Listed below are 16 point defects in crystals that contain tellurium with their maximum shift of a host atom, density of states near the Fermi level and defect formation energy, all calculated with rVV10 using the unnamed code.

```
crystal     crystal structure                                             defect  max. shift of a host atom (Å)  DOS within 0.4 eV of the Fermi level (states/eV per atom)  defect formation energy (eV)
ZrPtTeS3                 P3m1                       Zr vacancy, cell of 23 atoms                           0.58                                                      0.538                         7.558
NbWTeSe3                 P3m1   W-on-Se antisite (site 1 of 3), cell of 24 atoms                           0.17                                                      0.638                         5.012
Zr3TiTe7Se               P3m1         Zr vacancy (site 3 of 3), cell of 35 atoms                           0.62                                                      0.555                         4.489
ReMo3Te8                 Pmm2  Mo-on-Te antisite (site 4 of 4), cell of 24 atoms                           0.23                                                      0.473                         3.894
VMoTe3S                  P3m1                 S-on-Mo antisite, cell of 24 atoms                           0.21                                                      0.582                         3.821
HfPtTe2Se2               P3m1                       Pt vacancy, cell of 23 atoms                           0.33                                                      0.477                         2.953
TiWMo2Te8                Imm2         Te vacancy (site 3 of 4), cell of 23 atoms                           0.08                                                      0.580                         2.852
ReMo3TeS7                P3m1  Re-on-Mo antisite (site 1 of 3), cell of 36 atoms                           0.02                                                      0.401                         1.810
ZrTe2               CdI2 type                       Zr vacancy, cell of 26 atoms                           0.99                                                      0.338                         1.569
Sn2TeSeS2                  P1  Se-on-Sn antisite (site 3 of 4), cell of 24 atoms                           0.10                                                      0.257                         1.427
Pt5Te2Se8               P-3m1                  Pt interstitial, cell of 46 atoms                           0.30                                                      0.367                         1.337
VSnTe4                   P2/m                       Sn vacancy, cell of 23 atoms                           0.61                                                      0.729                         0.999
WSnTeSeS2                P3m1                Te-on-Sn antisite, cell of 24 atoms                           0.35                                                      0.197                         0.728
SnPbTeSe2                 R3m                       Te vacancy, cell of 34 atoms                           0.26                                                      0.535                         0.575
CuTe                     Pmmn                       Cu vacancy, cell of 31 atoms                           0.23                                                      0.481                         0.199
GaGe2SbTe5               P3m1                   F interstitial, cell of 37 atoms                           1.02                                                      0.342                        −2.454
```

No clear trend links the defect formation energy to the maximum shift of a host atom here. The largest maximum shift of a host atom in the table belongs to the F interstitial in GaGe2SbTe5, at 1.02 Å, and the smallest to the Re-on-Mo antisite in ReMo3TeS7, at 0.02 Å.

All defects are neutral. Their energies refer to atoms exchanged with the pure elements.